Density, formation energy and volume per atom for a set of crystals of space group P4/nmm

This table contains 6 crystals of space group P4/nmm. Their density, formation energy and volume per atom were computed with WC in Quantum ESPRESSO 7.5.

| crystal | density (g/cm³) | formation energy (eV/atom) | volume per atom (Å³) |
|---|---|---|---|
| NaAlSi | 2.088 | -0.10 | 20.69 |
| PdMoGe | 9.739 | -0.13 | 15.63 |
| PdIrGe | 13.325 | -0.25 | 15.42 |
| TiVSi | 5.001 | -0.43 | 14.04 |
| VWN | 12.567 | -0.46 | 10.96 |
| WO3 | 6.910 | -2.18 | 13.93 |

The largest volume per atom in the table is found for NaAlSi (20.69 Å³), the smallest for VWN (10.96 Å³). Crystals with a larger volume per atom tend to have a higher formation energy as well. One departure is seen for WO3, whose volume per atom of 13.93 Å³ is larger than the 10.96 Å³ of VWN, while its formation energy of -2.18 eV/atom is lower than the -0.46 eV/atom of VWN. Nearly equal volume per atom (14.04 Å³ for TiVSi, 13.93 Å³ for WO3) does not imply similar formation energy here, as the values of -0.43 eV/atom and -2.18 eV/atom show.